# Table of lattice parameter a and band gap for crystals of space group P-3m1 that contain oxygen

For 9 crystals of space group P-3m1 that contain oxygen, the lattice parameter a and band gap were computed with r2SCAN+D4, using VASP 6.6.1. The results are given in the table. Keep in mind that the mean atomic mass is taken from the formula and is not an outcome of the calculations.

| crystal | a (Å) | mean atomic mass (u) | band gap (eV) |
|---|---|---|---|
| La2SO2 | 4.043 | 68.4 | 3.404 |
| La2O3 | 3.924 | 65.2 | 4.243 |
| Pr2O3 | 3.845 | 66.0 | 0.274 |
| Lu2SO2 | 3.702 | 82.8 | 3.557 |
| CaH2O2 | 3.578 | 14.8 | 4.933 |
| CdH2O2 | 3.514 | 29.3 | 2.245 |
| Cd3H4O5 | 3.451 | 35.1 | 1.426 |
| MgH2O2 | 3.123 | 11.7 | 5.306 |
| Mg3H4O5 | 3.068 | 13.1 | 4.823 |

Crystals with a larger lattice parameter a mostly have a higher mean atomic mass as well, though this is a tendency and not a strict rule. Compare La2O3 with Lu2SO2. Although La2O3 has the larger lattice parameter a (3.924 Å versus 3.702 Å), its mean atomic mass of 65.2 u is lower than the 82.8 u of Lu2SO2. Of all the crystals listed, La2SO2 has the largest lattice parameter a, at 4.043 Å. The smallest value belongs to Mg3H4O5, at 3.068 Å. The mean lattice parameter a is 3.347 Å for the 5 crystals that contain hydrogen and 3.878 Å for all others.